**Computed outward shift of the neighbours, maximum shift of a host atom and maximum gap near the Fermi level for a set of point defects in crystals that contain aluminium**

For 9 point defects in crystals that contain aluminium I computed the outward shift of the neighbours, maximum shift of a host atom and maximum gap near the Fermi level with PBE in VASP 6.6.1. The table gives the results.

| crystal | crystal structure | defect | mean outward shift of neighbours (Å) | max. shift of a host atom (Å) | max. gap near the Fermi level (eV) |
|---|---|---|---|---|---|
| ScAl7N8 | Pm | Sc-on-Al antisite (site 4 of 7), cell of 32 atoms | 0.12 | 0.1 | 3.9 |
| CdAl2O4 | spinel | Al vacancy, cell of 27 atoms | 0.27 | 0.3 | 2.2 |
| Al2AsP | R3m | Al vacancy (next to 4 P), cell of 31 atoms | 0.31 | 0.9 | 1.1 |
| Al3GaAs2P2 | Pm | P-on-Al antisite (site 3 of 3), cell of 32 atoms | 0.06 | 0.1 | 0.7 |
| Sc4AlN5 | C2/m | N vacancy (next to 2 Al and 4 Sc), cell of 29 atoms | 0.08 | 0.1 | 0.5 |
| Al2SbAs | R3m | Sb-on-Al antisite (next to 1 As and 3 Sb), cell of 28 atoms | 0.27 | 0.5 | 0.4 |
| Al2GaSb3 | P3m1 | Ga-on-Al antisite (site 2 of 2), cell of 24 atoms | 0.00 | 0.0 | 0.3 |
| Al4InCuS8 | R3m | S vacancy (next to 4 Al), cell of 27 atoms | 0.01 | 0.3 | 0.3 |
| Al2GaP3 | P3m1 | Ga-on-P antisite (next to 1 Al and 3 Ga), cell of 24 atoms | 0.10 | 0.2 | 0.2 |

Crystals with a larger outward shift of the neighbours mostly have a larger maximum shift of a host atom as well. The Sc-on-Al antisite in ScAl7N8 and the S vacancy in Al4InCuS8 go against this. The Sc-on-Al antisite in ScAl7N8 has the larger outward shift of the neighbours of the two (0.12 Å against 0.01 Å), but its maximum shift of a host atom of 0.1 Å is smaller than the 0.3 Å of the S vacancy in Al4InCuS8. Averaged over the 3 crystals that contain gallium, the outward shift of the neighbours is 0.05 Å, against 0.18 Å for the rest. At the top of the range in outward shift of the neighbours is the Al vacancy in Al2AsP with 0.31 Å, at the bottom the Ga-on-Al antisite in Al2GaSb3 with 0.00 Å.